**Comparison of crystals that contain titanium by density and volume per atom**

For 12 crystals that contain titanium, the table gives the density and volume per atom. These are calculated values, obtained with PBEsol in Quantum ESPRESSO 7.5. The mean atomic mass is not a calculated result. It follows directly from the chemical formula.

```
crystal     structure  density (g/cm³)  mean atomic mass (u)  volume per atom (Å³)
Li2TiF6      P4_2/mnm            3.053                    20                10.619
Ti5Nb5Ge6        Amm2            7.205                    71                16.415
ZrHf2TiO8          Cm            6.470                    52                13.348
Sr2TiFeO6       Fm-3m            5.630                    37                11.059
Zr2HfTiS8        C222            4.191                    55                21.968
Ti5V3Si8         Cmmm            4.718                    39                13.568
ScTiN2         P4/mmm            4.961                    30                10.112
Ti3Nb3C4        P-3m1            6.245                    47                12.507
ZrTi2NbGe4       P2/m            7.082                    71                16.717
Sc6TiAlN8       Fm-3m            4.490                    29                10.554
TiMnS4         P2_1/c            4.108                    39                15.565
Sr2HfTiO6        I4/m            6.545                    50                12.624
```

The density mostly follows the mean atomic mass. Crystals whose mean atomic mass is higher generally show a higher density. There are exceptions, Zr2HfTiS8 among them. Its mean atomic mass (55 u) is higher than that of Sr2TiFeO6 (37 u), while its density (4.191 g/cm³) is lower than that of Sr2TiFeO6 (5.630 g/cm³). Why is Zr2HfTiS8 less dense than Sr2TiFeO6 despite its heavier atoms? Its atoms occupy more space, 21.968 Å³ compared with 11.059 Å³, and density is just mean atomic mass over volume per atom. At 7.205 g/cm³, Ti5Nb5Ge6 tops the table in density, while Li2TiF6 sits at the bottom with 3.053 g/cm³.